For this report I calculated the mean nearest-neighbour distance and ionisation energy of 10 films with (10-10) faces with PBE, using GPAW, and the results are collected in the table.

| crystal | crystal structure | film | mean nearest-neighbour distance (Å) | ionisation energy (eV) |
|---|---|---|---|---|
| Sn2PbS3(10-10) | P-3m1 | 7.2 Å | 2.6716 | 4.92 |
| CaMgS2(10-10) | R-3m | 4.5 Å | 2.5706 | 5.07 |
| InP(10-10) | wurtzite | 10.9 Å | 2.5334 | 5.17 |
| CdTe(10-10) | wurtzite | 16.2 Å | 2.8168 | 5.31 |
| BP(10-10) | wurtzite | 5.5 Å | 1.8846 | 5.47 |
| SiC(10-10) | NiAs type | 5.0 Å | 1.9827 | 5.80 |
| Si5SnC6(10-10) | P31m | 9.5 Å | 1.8636 | 5.81 |
| CdS(10-10) | wurtzite | 10.9 Å | 2.5008 | 5.94 |
| Rb2SnF6(10-10) | P-3m1 | 16.1 Å | 2.2155 | 7.41 |
| HfSiO4(10-10) | P6_3mc | 5.1 Å | 1.7096 | 7.59 |

When I compared the mean nearest-neighbour distance with the ionisation energy, a larger mean nearest-neighbour distance was most of the time linked to a lower ionisation energy. I noticed at least one case that does not fit. With 2.5008 Å, the mean nearest-neighbour distance of CdS(10-10) is larger than the 1.8846 Å of BP(10-10), but the ionisation energy of CdS(10-10) is higher, at 5.94 eV against 5.47 eV.